The table below lists mean nearest-neighbour distance and surface energy for 7 films that contain silicon, all calculated with PBEsol in VASP.

| crystal | crystal structure | film | mean nearest-neighbour distance (Å) | surface energy (J/m²) |
|---|---|---|---|---|
| Pt2Si(10-10) | P-62m | 11.2 Å | 2.4028 | 1.7 |
| SiC(11-20) | NiAs type | 5.7 Å | 1.8683 | 1.9 |
| HfPdSi(010) | Pnma | 7.7 Å | 2.5154 | 2.5 |
| Si3GeC2(11-20) | P3m1 | 9.8 Å | 1.9304 | 0.8 |
| CoRuSiGe(001) | P2_1 | 4.7 Å | 2.3183 | 2.0 |
| VRuSi(110) | half-Heusler | 8.0 Å | 2.3797 | 2.1 |
| MoSiGe(110) | I4mm | 11.5 Å | 2.5661 | 2.2 |

At one end of the surface energy range we find HfPdSi(010) with 2.5 J/m², and at the other end Si3GeC2(11-20) with 0.8 J/m². As a rule, crystals with a larger mean nearest-neighbour distance here also have a higher surface energy, though not every pair follows it. Look at Pt2Si(10-10) and CoRuSiGe(001) to see that the rule is not strict: Pt2Si(10-10) has a larger mean nearest-neighbour distance (2.4028 Å against 2.3183 Å), but a lower surface energy (1.7 J/m² against 2.0 J/m²).